For 7 crystals that contain oxygen, the table lists band gaps. These are calculated values, obtained with vdW-DF-cx in SIESTA 5.4.2. The structures had already been relaxed with PBEsol before any of these calculations. The mean atomic mass follows from the formula alone and needs no calculation of this kind.

| crystal | structure | band gap (eV) | mean atomic mass (u) |
|---|---|---|---|
| Ga2CuO4 | spinel | 0.00 | 38.14 |
| HfTiTa2O8 | C222 | 0.00 | 59.69 |
| Na2GaCoO4 | C2/m | 1.03 | 29.83 |
| Nb3SnPb2O9 | P-3m1 | 0.00 | 63.72 |
| ScAl2GaO6 | Pm | 3.41 | 26.46 |
| Sr2GaSbO6 | P4/mcc | 1.07 | 46.27 |
| TiO2 | Pbca | 2.33 | 26.62 |

In most cases a larger band gap goes with a lower mean atomic mass, although there are exceptions. There are exceptions, such as Sr2GaSbO6 compared with Ga2CuO4. The band gap is larger for Sr2GaSbO6, at 1.07 eV rather than 0.00 eV, and yet the mean atomic mass is higher, at 46.27 u rather than 38.14 u. Whether all of these crystals can be made is not something calculations like these can settle. Some of them exist only on paper.